# The distance to the site's neighbours, change in volume per atom and density of states near the Fermi level of point defects in crystals that contain oxygen

This table gives 8 point defects in crystals that contain oxygen and their distance to the site's neighbours, change in volume per atom and density of states near the Fermi level. All values come from PBEsol calculations run in Quantum ESPRESSO.

| crystal | crystal structure | defect | mean distance to neighbours (Å) | change in volume (%) | DOS within 0.4 eV of the Fermi level (states/eV per atom) |
|---|---|---|---|---|---|
| Ba2TaSnO6 | P4/mmm | 8.33% H | 2.14 | 1.87 | 0.1 |
| ReO3 | ReO3 type | 25% Ta | 1.95 | 2.93 | 0.2 |
| ZrTiNO | R3m | 25% Nb | 2.22 | 1.66 | 0.4 |
| IrO2 | Pa-3 | F-doped, cell of 24 atoms | 2.08 | 0.95 | 0.6 |
| CdCuO2 | P3m1 | 12.5% Fe | 1.90 | 0.74 | 0.5 |
| Sr2TiMnO6 | P4/mmm | V-doped, cell of 40 atoms | 1.88 | 0.08 | 0.1 |
| CrO2 | P4_2/mnm | Fe-doped, cell of 24 atoms | 1.88 | -0.93 | 0.5 |
| RhO2 | P4_2/mnm | N-doped, cell of 24 atoms | 1.89 | 0.14 | 0.5 |

Crystals with a larger distance to the site's neighbours mostly have a larger change in volume per atom as well. ZrTiNO with 25% Nb and ReO3 with 25% Ta are an exception. ZrTiNO with 25% Nb has the larger distance to the site's neighbours (2.22 Å against 1.95 Å). Yet its change in volume per atom is smaller, at 1.66 % against 2.93 %. The smallest change in volume per atom is found for Fe-doped CrO2, with -0.93 %. The largest is found for ReO3 with 25% Ta, with 2.93 %.